# Computed minimum direct gaps for crystals of space group P-4m2

Calculations with PW91, run in GPAW 26.7.0, provide the minimum direct gaps of the 7 crystals of space group P-4m2 below. The crystal structures come from an earlier relaxation with a different method, PBEsol. The calculations do not produce the mean atomic mass. The formula alone determines it.

| crystal | minimum direct gap (eV) | mean atomic mass (u) |
|---|---|---|
| GeSn3O8 | 1.397 | 46.40 |
| ZrHfO4 | 4.224 | 55.62 |
| LaTaO4 | 2.558 | 63.98 |
| LaNbO4 | 2.066 | 49.30 |
| ScNbO4 | 2.212 | 33.64 |
| Tl2Ge2Br3Cl3 | 0.315 | 90.01 |
| YTaO4 | 2.862 | 55.64 |

The table places ZrHfO4 at the top in minimum direct gap with 4.224 eV and Tl2Ge2Br3Cl3 at the bottom with 0.315 eV. No clear pattern connects the minimum direct gaps in this table with the mean atomic masses.